The table below holds calculated values of formation energy and effective hole mass for 8 crystals that contain tin. All of them come from rev-vdW-DF2 runs in Quantum ESPRESSO.

| crystal | structure | formation energy (eV/atom) | hole mass (mₑ) |
|---|---|---|---|
| Sn2SeS | Pmn2_1 | -0.5314 | 0.25 |
| PtSn3Se8 | C2/m | -0.3690 | 0.30 |
| Sn2AsBr | Pmn2_1 | -0.4202 | 0.32 |
| ZnSnSeS | R3m | -0.5179 | 0.42 |
| ZnSnSe2 | R3m | -0.4433 | 0.43 |
| PtSn2S6 | C2/m | -0.5252 | 0.53 |
| GeSnPI | Pmn2_1 | -0.3030 | 0.67 |
| ZrPt2SnS8 | P2 | -0.7617 | 1.02 |

GeSnPI has the highest formation energy in the table, -0.3030 eV/atom, and ZrPt2SnS8 the lowest, -0.7617 eV/atom. The effective hole mass and the formation energy show no clear relation in this table. Of the crystals, 4 contain sulfur. Their mean formation energy is -0.5840 eV/atom, compared with -0.3839 eV/atom for the rest.